The table below lists the densities of states near the Fermi level of 13 crystals of two elements, as calculated with AM05 in Quantum ESPRESSO 7.5. Relaxation of the crystal structures had been carried out beforehand with r2SCAN. No calculation enters the mean atomic mass, which is determined by the formula of each crystal.

| crystal | structure | DOS within 0.2 eV of the Fermi level (states/eV per atom) | mean atomic mass (u) |
|---|---|---|---|
| LaSi2 | I4_1/amd | 0.46 | 65 |
| TiSi | Cmmm | 0.58 | 38 |
| TiMo2 | cubic Laves | 0.57 | 80 |
| Co3Si | P6_3/mmc | 1.09 | 51 |
| Zr2N | rutile | 0.51 | 65 |
| LaGe2 | I4_1/amd | 0.38 | 95 |
| TiMo7 | Cmmm | 0.71 | 90 |
| AuSn | CsCl type | 0.43 | 158 |
| AuSn | Cmcm | 0.45 | 158 |
| NbSi | Cmmm | 0.51 | 60 |
| TaMo3 | Cu3Au type | 1.56 | 117 |
| RuB2 | Pmmn | 0.22 | 41 |
| LaGa2 | I4_1/amd | 0.73 | 93 |

Among the crystals listed, TaMo3 has the highest density of states near the Fermi level, at 1.56 states/eV per atom, and RuB2 the lowest, at 0.22 states/eV per atom. Comparing the density of states near the Fermi level with the mean atomic mass across the table reveals no evident trend. A mean density of states near the Fermi level of 0.95 states/eV per atom is found for the 3 entries that contain molybdenum, compared with 0.54 states/eV per atom for the rest of the table.